Table of work function and density of states near the Fermi level for films with (110) faces that contain nitrogen

This table summarises the work function and density of states near the Fermi level of 15 films with (110) faces that contain nitrogen. Each value comes from a PBEsol calculation run in VASP.

```
crystal,crystal structure,film,work function (eV),DOS within 0.2 eV of the Fermi level (states/eV per atom)
Ti2SnBrN3(110),P4/mmm,10.8 Å,4.514,0.41
InN(110),rock salt,21.4 Å,4.505,0.09
TaMo2SbN2(110),P4mm,4.4 Å,4.160,0.73
Ti2VC2N(110),I4mm,8.4 Å,3.721,0.35
Sc2TiN3(110),–,"10 Å, Ti at the surface",3.684,0.40
TiMoN(110),Imma,5.9 Å,3.519,0.80
Nb2CN(110),P4/mmm,6.6 Å,3.478,0.54
Nb2VCN2(110),I4/mmm,4.3 Å,3.416,0.64
Hf3C2N(110),I4/mmm,6.9 Å,3.256,0.22
Sc2ZrN3(110),–,"10 Å, Zr at the surface",2.920,0.39
ZrTi2CN2(110),I4/mmm,4.4 Å,2.764,0.49
Hf5C2N3(110),I4/mmm,6.8 Å,2.736,0.23
HfTiNbN3(110),I4mm,6.6 Å,2.697,0.46
ZrHfNbN3(110),I4mm,8.9 Å,2.562,0.35
ZrHfN2(110),P4/mmm,6.8 Å,2.297,0.35
```

Within this set, knowing the density of states near the Fermi level of a crystal says little about its work function.